**Band gaps for crystals that contain oxygen**

The table lists the band gaps of 13 crystals that contain oxygen, calculated with HSEsol in VASP. The crystal structures were relaxed beforehand with PBE. Unlike the other columns, the mean atomic mass is not a result of the calculations but of the formula.

```
crystal              band gap (eV)  mean atomic mass (u)
Sr2HfTiO6 (Fm-3m)             3.88                 49.76
Ba2TiPbO6 (Fm-3m)             2.57                 62.57
Ti8O13 (R-3)                  0.54                 28.14
BaTiSnPbO6 (Aem2)             4.05                 60.71
SiO2 (rutile)                 7.15                 20.03
Au2AsPO8 (C2)                 3.29                 52.32
Ba2HfTiO6 (Fm-3m)             3.77                 59.70
Co4NiPdPt2O8 (C2/m)           0.00                 57.44
Ti3Bi4O12 (C2/m)              3.11                 61.66
Zn2GeSnO6 (R3)                2.81                 41.81
Ba2SrTi3O9 (P4mm)             3.23                 43.32
LiNiIO6 (P312)                2.78                 32.06
LiNiBrO6 (P312)               2.71                 26.84
```

SiO2 has the largest band gap in the table, 7.15 eV, and Co4NiPdPt2O8 the smallest, 0.00 eV. Mean atomic mass and band gap appear unrelated in these data.